# Table of maximum shift of a host atom, maximum atomic spin moment and gap between filled and empty levels for point defects in crystals that contain magnesium

For 6 point defects in crystals that contain magnesium, maximum shift of a host atom, maximum atomic spin moment and gap between filled and empty levels were computed at the PBEsol level with VASP, as listed below.

| crystal | crystal structure | defect | max. shift of a host atom (Å) | max. spin moment of an atom (μB) | gap between filled and empty levels (eV) |
|---|---|---|---|---|---|
| MgZnO2 | Pm | Mg vacancy (site 3 of 3), cell of 23 atoms | 0.27 | 0.4 | 0.000 |
| MgTiB2O6 | R-3 | Ti-on-Mg antisite, cell of 40 atoms | 0.08 | 0.8 | 0.000 |
| MgMnO3 | R-3 | Mn interstitial, cell of 41 atoms | 0.19 | 2.9 | 0.000 |
| Mg3CdF8 | Pmmm | Mg vacancy (site 3 of 3), cell of 35 atoms | 0.29 | 0.2 | 0.000 |
| MgGa3InCdO8 | R3m | Ga vacancy, cell of 27 atoms | 0.35 | 0.5 | 0.000 |
| Mg3ZnF8 | Immm | F vacancy (site 1 of 3), cell of 35 atoms | 0.04 | 0.0 | 0.191 |

The Ga vacancy in MgGa3InCdO8 has the largest maximum shift of a host atom in the table, 0.35 Å, and the F vacancy in Mg3ZnF8 the smallest, 0.04 Å. Crystals with a larger gap between filled and empty levels mostly have a smaller maximum shift of a host atom.